### Calculated values of volume per atom and transverse speed of sound: crystals that contain vanadium

Listed here are 10 crystals that contain vanadium together with their volume per atom and transverse speed of sound, as calculated in SevenNet 0.13.0 at the SevenNet-0 level.

| crystal | volume per atom (Å³) | transverse speed of sound (km/s) |
|---|---|---|
| TaVN2 (Amm2) | 10.1 | 3.3 |
| HfVN2 (Pmmm) | 10.5 | 2.4 |
| ZrTaVN3 (P-6) | 11.4 | 2.6 |
| Hf2TaVO8 (Cmm2) | 12.2 | 2.4 |
| Mg2V2O7 (C2/m) | 12.6 | 3.3 |
| VNiRu2Si2 (Pmc2_1) | 12.8 | 2.3 |
| TaVC (P3m1) | 12.9 | 2.7 |
| V6AlSn (Pm-3) | 14.6 | 2.7 |
| Ba3V2O7 (I4/mmm) | 14.7 | 2.8 |
| Nb2VNi (Ama2) | 15.4 | 2.4 |

A similar volume per atom does not guarantee a similar transverse speed of sound: Mg2V2O7 and VNiRu2Si2 have a volume per atom of 12.6 Å³ and 12.8 Å³, but a transverse speed of sound of 3.3 km/s and 2.3 km/s. Within this set, the volume per atom and the transverse speed of sound vary largely independently of each other.